Maximum shift of a host atom, outward shift of the neighbours and defect formation energy of point defects in crystals that contain zirconium

This table holds maximum shift of a host atom, outward shift of the neighbours and defect formation energy for 11 point defects in crystals that contain zirconium, all calculated in SevenNet at the SevenNet-0 level.

```json
[
  {"crystal": "LiZrNbCu", "crystal structure": "Pmm2", "defect": "Nb-on-Li antisite (next to 2 Cu, 2 Li, 6 Nb and 1 Zr), cell of 32 atoms", "max. shift of a host atom (Å)": 0.382, "mean outward shift of neighbours (Å)": 0.047, "defect formation energy (eV)": -0.26},
  {"crystal": "Zr3TiO8", "crystal structure": "I-42m", "defect": "Ti-on-Zr antisite (4-fold site), cell of 24 atoms", "max. shift of a host atom (Å)": 0.241, "mean outward shift of neighbours (Å)": -0.195, "defect formation energy (eV)": 1.00},
  {"crystal": "ZrHfTiGeO8", "crystal structure": "I-4", "defect": "Zr-on-Ge antisite, cell of 60 atoms", "max. shift of a host atom (Å)": 0.206, "mean outward shift of neighbours (Å)": 0.200, "defect formation energy (eV)": -4.06},
  {"crystal": "BaZrO3", "crystal structure": "cubic perovskite", "defect": "Ba vacancy, cell of 34 atoms", "max. shift of a host atom (Å)": 0.150, "mean outward shift of neighbours (Å)": 0.125, "defect formation energy (eV)": 7.77},
  {"crystal": "ZrHfN2Cl2", "crystal structure": "–", "defect": "N vacancy (next to 3 Hf and 1 Zr), sheet, cell of 23 atoms", "max. shift of a host atom (Å)": 0.148, "mean outward shift of neighbours (Å)": 0.081, "defect formation energy (eV)": 3.70},
  {"crystal": "ZrO2", "crystal structure": "Pnma", "defect": "O vacancy (2-fold site), cell of 23 atoms", "max. shift of a host atom (Å)": 0.116, "mean outward shift of neighbours (Å)": 0.040, "defect formation energy (eV)": 5.75},
  {"crystal": "ZrNbCN", "crystal structure": "P4/mmm", "defect": "N-on-C antisite, cell of 32 atoms", "max. shift of a host atom (Å)": 0.116, "mean outward shift of neighbours (Å)": 0.034, "defect formation energy (eV)": -1.30},
  {"crystal": "ZrHfSn2O8", "crystal structure": "Pm", "defect": "Zr-on-Sn antisite (site 1 of 2), cell of 24 atoms", "max. shift of a host atom (Å)": 0.091, "mean outward shift of neighbours (Å)": 0.011, "defect formation energy (eV)": -5.38},
  {"crystal": "Ba2ZrHfO6", "crystal structure": "P4/mmm", "defect": "O vacancy (next to 2 Zr), cell of 29 atoms", "max. shift of a host atom (Å)": 0.081, "mean outward shift of neighbours (Å)": -0.013, "defect formation energy (eV)": 6.62},
  {"crystal": "Zr3HfO8", "crystal structure": "Pmm2", "defect": "Hf-on-Zr antisite (site 1 of 2), cell of 24 atoms", "max. shift of a host atom (Å)": 0.053, "mean outward shift of neighbours (Å)": -0.040, "defect formation energy (eV)": -0.60},
  {"crystal": "ZrHfO4", "crystal structure": "I4_1md", "defect": "Zr-on-Hf antisite, cell of 24 atoms", "max. shift of a host atom (Å)": 0.028, "mean outward shift of neighbours (Å)": 0.023, "defect formation energy (eV)": 0.72}
]
```

Sorting by outward shift of the neighbours gives no recognisable pattern in defect formation energy. The highest defect formation energy in the table belongs to the Ba vacancy in BaZrO3 (7.77 eV), the lowest to the Zr-on-Sn antisite in ZrHfSn2O8 (-5.38 eV). The defect energies are for neutral defects, with atoms exchanged with the pure elements.